Data brief on point defects in crystals that contain aluminium: substitution energy and distance to the site's neighbours

For 17 point defects in crystals that contain aluminium, I give the substitution energy and distance to the site's neighbours below. These are calculated values, obtained with PBEsol as implemented in VASP 6.6.1.

```
crystal      crystal structure                                                                defect  substitution energy (eV)  mean distance to neighbours (Å)
SrAl4                   I4/mmm                                            La-doped, cell of 25 atoms                    -0.521                             3.45
Mg4AlSb                   R-3m                                            Li-doped, cell of 24 atoms                    -0.125                             3.07
Ta2AlC                P6_3/mmc                                            Cd-doped, cell of 32 atoms                     0.997                             2.99
Al4CuIr                   I422                                            Zn-doped, cell of 24 atoms                     0.556                             2.95
LuAl3                 P6_3/mmc                                            Zn-doped, cell of 24 atoms                     0.122                             2.93
Li2AlAg                  F-43m                                            Pb-doped, cell of 32 atoms                    -0.121                             2.82
TiTaAl12Mo2             I4/mmm                                            Ge-doped, cell of 32 atoms                     0.840                             2.76
AlIr                 CsCl type                                            Zn-doped, cell of 32 atoms                     0.893                             2.61
Al2GaAs2P                 P3m1                                             S-doped, cell of 24 atoms                    -0.018                             2.43
Al5Ga3P8                  P3m1                                             S-doped, cell of 32 atoms                     0.205                             2.43
AlInCdO4                   R3m  Pb-doped, +1.5% biaxial strain in the (0001) plane, cell of 28 atoms                     2.125                             2.30
AlInCu2O4                 R-3m                                            Hg-doped, cell of 32 atoms                     3.990                             2.26
GaAl3N4                  P-43m                                            Pb-doped, cell of 32 atoms                     6.284                             2.24
Al2InN3                   P3m1                                            Cd-doped, cell of 36 atoms                     5.027                             2.23
Sc5AlN6                   C2/m                                            Ti-doped, cell of 24 atoms                     0.018                             2.13
AlN                   P6_3/mmc                                             C-doped, cell of 48 atoms                     4.663                             2.00
Sr2TaAlO6                 C2/m                                            Si-doped, cell of 40 atoms                     2.772                             1.82
```

Of all entries, Pb-doped GaAl3N4 shows the highest substitution energy, 6.284 eV. At the other end is La-doped SrAl4, with -0.521 eV. Crystals with a higher substitution energy mostly have a smaller distance to the site's neighbours, though not in every case. Compare Cd-doped Ta2AlC with S-doped Al2GaAs2P: Cd-doped Ta2AlC has the higher substitution energy (0.997 eV versus -0.018 eV), but a distance to the site's neighbours (2.99 Å) that is larger than that of S-doped Al2GaAs2P (2.43 Å).